Results for crystals of space group P-6m2: product of resistivity and mean free path and minimum optical phonon frequency

The table lists the product of resistivity and mean free path and minimum optical phonon frequency of 15 crystals of space group P-6m2, which we calculate with PBE in VASP.

| crystal | resistivity × mean free path (×10⁻¹⁶ Ω m²) | min. optical phonon at Γ (cm⁻¹) |
|---|---|---|
| ZrWSi2 | 10.70 | 141.95 |
| ZrMoN2 | 14.62 | 120.49 |
| Al2NiCu | 10.38 | 110.45 |
| Cu2AgSn | 8.23 | 77.89 |
| ZrWGe2 | 10.76 | 123.45 |
| Al2CoCu | 11.20 | 110.08 |
| VWC2 | 8.49 | 242.51 |
| TaInO2 | 15.82 | 37.52 |
| TaVC2 | 8.68 | 246.71 |
| ZrWC2 | 25.77 | 160.06 |
| Cu2PdSn | 8.82 | 72.11 |
| TaNbP2 | 48.38 | 182.55 |
| Cu2SnBi | 9.86 | 77.83 |
| AgSn3 | 10.01 | 24.51 |
| NbVC2 | 8.41 | 275.91 |

The product of resistivity and mean free path does not follow the minimum optical phonon frequency in any clear way across these crystals. The largest value of the product of resistivity and mean free path belongs to TaNbP2 (48.38 ×10⁻¹⁶ Ω m²) and the smallest to Cu2AgSn (8.23 ×10⁻¹⁶ Ω m²).

Going down the group in the series ZrWC2 25.77 ×10⁻¹⁶ Ω m², ZrWSi2 10.70 ×10⁻¹⁶ Ω m², ZrWGe2 10.76 ×10⁻¹⁶ Ω m², we see no steady trend in the product of resistivity and mean free path. Averaging over the 3 crystals that contain tantalum, we obtain a product of resistivity and mean free path of 24.29 ×10⁻¹⁶ Ω m². The remaining crystals average 11.44 ×10⁻¹⁶ Ω m².